## Table of gap between filled and empty levels, outward shift of the neighbours, defect formation energy and maximum shift of a host atom for oxygen vacancies in crystals that contain oxygen

We calculate the gap between filled and empty levels, outward shift of the neighbours, defect formation energy and maximum shift of a host atom of 10 oxygen vacancies in crystals that contain oxygen with PBE, using VASP, and collect the results in the table below.

```json
[
  {"crystal": "TiSnPb2O6", "crystal structure": "Pmm2", "defect": "O vacancy (site 1 of 5), cell of 29 atoms", "gap between filled and empty levels (eV)": 0.32, "mean outward shift of neighbours (Å)": 0.210, "defect formation energy (eV)": 4.44, "max. shift of a host atom (Å)": 0.3},
  {"crystal": "Ga2SiO5", "crystal structure": "Pnma", "defect": "O vacancy (site 2 of 4), cell of 31 atoms", "gap between filled and empty levels (eV)": 3.07, "mean outward shift of neighbours (Å)": -0.348, "defect formation energy (eV)": 4.29, "max. shift of a host atom (Å)": 0.5},
  {"crystal": "Mg2ZnO3", "crystal structure": "C2/m", "defect": "O vacancy (site 1 of 2), cell of 35 atoms", "gap between filled and empty levels (eV)": 2.26, "mean outward shift of neighbours (Å)": -0.047, "defect formation energy (eV)": 5.34, "max. shift of a host atom (Å)": 0.4},
  {"crystal": "SiGe3O8", "crystal structure": "C2", "defect": "O vacancy (site 1 of 4), cell of 23 atoms", "gap between filled and empty levels (eV)": 3.67, "mean outward shift of neighbours (Å)": -0.282, "defect formation energy (eV)": 2.95, "max. shift of a host atom (Å)": 0.4},
  {"crystal": "Zn3AlGaO6", "crystal structure": "R3m", "defect": "O vacancy (site 6 of 6), cell of 32 atoms", "gap between filled and empty levels (eV)": 1.53, "mean outward shift of neighbours (Å)": -0.085, "defect formation energy (eV)": 4.30, "max. shift of a host atom (Å)": 0.6},
  {"crystal": "LuAl3O6", "crystal structure": "Cm", "defect": "O vacancy (site 3 of 6), cell of 29 atoms", "gap between filled and empty levels (eV)": 2.44, "mean outward shift of neighbours (Å)": -0.016, "defect formation energy (eV)": 6.50, "max. shift of a host atom (Å)": 0.2},
  {"crystal": "MgZn5O6", "crystal structure": "P31m", "defect": "O vacancy (site 2 of 3), cell of 35 atoms", "gap between filled and empty levels (eV)": 1.80, "mean outward shift of neighbours (Å)": -0.186, "defect formation energy (eV)": 3.74, "max. shift of a host atom (Å)": 0.2},
  {"crystal": "HfGe2SnO8", "crystal structure": "I-4", "defect": "O vacancy (2-fold site), cell of 23 atoms", "gap between filled and empty levels (eV)": 1.60, "mean outward shift of neighbours (Å)": -0.325, "defect formation energy (eV)": 3.65, "max. shift of a host atom (Å)": 0.3},
  {"crystal": "TaNbP2O10", "crystal structure": "P4mm", "defect": "O vacancy (site 3 of 4), cell of 27 atoms", "gap between filled and empty levels (eV)": 0.00, "mean outward shift of neighbours (Å)": 0.211, "defect formation energy (eV)": 6.69, "max. shift of a host atom (Å)": 0.2},
  {"crystal": "La3NbO7", "crystal structure": "Cmcm", "defect": "O vacancy (next to 2 Nb), cell of 43 atoms", "gap between filled and empty levels (eV)": 0.51, "mean outward shift of neighbours (Å)": -0.026, "defect formation energy (eV)": 5.88, "max. shift of a host atom (Å)": 0.2}
]
```

- The table places the O vacancy in TaNbP2O10 at one end of the outward shift of the neighbours range, with 0.211 Å, and the O vacancy in Ga2SiO5 at the other, with -0.348 Å.
- Most crystals that have a higher defect formation energy also show a larger outward shift of the neighbours.
- The tendency does not hold for the O vacancy in Ga2SiO5 and the O vacancy in SiGe3O8. With 4.29 eV against 2.95 eV, the O vacancy in Ga2SiO5 has the higher defect formation energy, yet its outward shift of the neighbours (-0.348 Å) is smaller than that of the O vacancy in SiGe3O8 (-0.282 Å).
- The tendency also fails for the O vacancy in La3NbO7 and the O vacancy in TiSnPb2O6. The O vacancy in La3NbO7 reaches a higher defect formation energy than the O vacancy in TiSnPb2O6, 5.88 eV against 4.44 eV, and still ends up with a smaller outward shift of the neighbours: -0.026 Å compared with 0.210 Å.
- With 4.29 eV and 4.30 eV, the O vacancy in Ga2SiO5 and the O vacancy in Zn3AlGaO6 hardly differ in defect formation energy. Their outward shifts of the neighbours, -0.348 Å and -0.085 Å, differ clearly.

The defects are neutral, and their energies refer to atoms exchanged with the pure elements.